The table lists the volume per atom, Debye temperature and bulk modulus of 9 crystals that contain silver, calculated with SOGGA in VASP.

| crystal | volume per atom (Å³) | elastic Debye temperature (K) | bulk modulus (GPa) |
|---|---|---|---|
| Mg2GaAgSe4 (I-42m) | 24.967 | 213 | 54.4 |
| CuAgSi4P6 (Cm) | 18.200 | 457 | 103.2 |
| NaGa2AgSe4 (I-4) | 25.050 | 170 | 46.1 |
| AgSi2P3 (Cm) | 18.886 | 407 | 98.3 |
| InAgSe2 (I-42d) | 26.980 | 173 | 55.9 |
| InAgTeSe (I2_12_12_1) | 29.681 | 164 | 49.9 |
| AgInTe2 (I-42d) | 32.575 | 161 | 46.2 |
| GaAgSe2 (I-42d) | 23.987 | 202 | 62.7 |
| CaMgGaAgSe4 (I-4) | 26.832 | 153 | 49.1 |

Crystals with a larger volume per atom tend to have a lower Debye temperature, though not in every case. InAgTeSe has a larger volume per atom than CaMgGaAgSe4 (29.681 Å³ against 26.832 Å³). Its Debye temperature, at 164 K, is nevertheless higher than the 153 K of CaMgGaAgSe4. Crystals that contain selenium, 6 in number, average 179 K in Debye temperature. The remaining ones average 342 K.

Calculations of this kind do not show whether all of these crystals can be made, and some exist only on paper.